For 13 crystals that contain oxygen, the table gives the minimum direct gaps calculated with RS-DDH in VASP. All calculations start from structures relaxed with r2SCAN. No calculation is involved in the mean atomic mass, which is taken from the formula.

```
crystal                    minimum direct gap (eV)  mean atomic mass (u)
Mg3Zn2O5 (Immm)                                5.7                 28.37
SrTiO3 (cubic perovskite)                      3.9                 36.70
Ga2O3 (R-3c)                                   5.6                 37.49
ScTaO4 (Cmc2_1)                                5.8                 48.32
SnO2 (C2/m)                                    3.8                 50.24
YTaO4 (Cmc2_1)                                 5.9                 55.64
LaTaO4 (Cmc2_1)                                5.5                 63.98
LuTaO4 (Cmc2_1)                                6.0                 69.99
HfO2 (Pnma)                                    5.2                 70.16
HfO2 (Pca2_1)                                  6.6                 70.16
Ba3PdO4 (I4/mmm)                               3.9                 72.80
SnPbO3 (cubic perovskite)                      4.2                 74.78
HfPbO3 (cubic perovskite)                      3.6                 86.74
```

Of all entries, HfO2 (Pca2_1) has the largest minimum direct gap, at 6.6 eV, and HfPbO3 the smallest, at 3.6 eV. No clear relation between mean atomic mass and minimum direct gap can be seen in this table.